**Crystals that contain caesium compared by effective hole mass and minimum direct gap**

For 7 crystals that contain caesium, the effective hole mass and minimum direct gap below were computed with r2SCAN using VASP. The geometries come from an earlier relaxation with PBE.

<table>
<tr><th>crystal</th><th>structure</th><th>hole mass (mₑ)</th><th>minimum direct gap (eV)</th></tr>
<tr><td>CsLiTa2O6</td><td>Pmm2</td><td>1.47</td><td>3.961</td></tr>
<tr><td>Cs2BiAsO4</td><td>C2</td><td>3.46</td><td>2.697</td></tr>
<tr><td>Cs2Sn2Br3Cl3</td><td>P4mm</td><td>0.09</td><td>0.864</td></tr>
<tr><td>Cs6IBrO2</td><td>P4/mmm</td><td>1.03</td><td>0.666</td></tr>
<tr><td>Cs2BiSbO4</td><td>C2</td><td>3.37</td><td>2.611</td></tr>
<tr><td>CsLaNb2O7</td><td>P4/mmm</td><td>1.55</td><td>2.316</td></tr>
<tr><td>Cs2Sn2Br3Cl3</td><td>Pmmm</td><td>0.09</td><td>0.792</td></tr>
</table>

- Of all entries, CsLiTa2O6 has the largest minimum direct gap, at 3.961 eV, while Cs6IBrO2 has the smallest, at 0.666 eV.
- In most pairs of crystals, the one with the larger minimum direct gap also has the larger effective hole mass.
- CsLiTa2O6 goes against this: its minimum direct gap is larger than that of Cs2BiSbO4 (3.961 eV against 2.611 eV), yet its effective hole mass is smaller (1.47 mₑ against 3.37 mₑ).